This table contains calculated longitudinal speed of sound, shear modulus and band gap for 7 crystals that contain oxygen. Method: r2SCAN. Program: VASP 6.6.1.

```
crystal           structure  longitudinal speed of sound (km/s)  shear modulus (GPa)  band gap (eV)
YAlO3      cubic perovskite                                 8.9               154.38          3.419
Sc2O3                  Pnma                                 8.3                86.51          2.893
LaNbSi2O8             I-4m2                                 7.6                69.45          2.657
Ba2TaAlO6            P4/mmm                                 6.7               117.47          1.272
Ba3GeO                Pm-3m                                 3.8                27.87          0.000
WS2O                 P4/mmm                                 6.6                67.10          0.000
BaNbPO2              P4/mmm                                 6.4                75.71          0.000
```

Among the 3 crystals that contain barium, the band gap averages 0.424 eV. The other crystals average 2.242 eV. A larger band gap mostly goes with a higher longitudinal speed of sound in this set.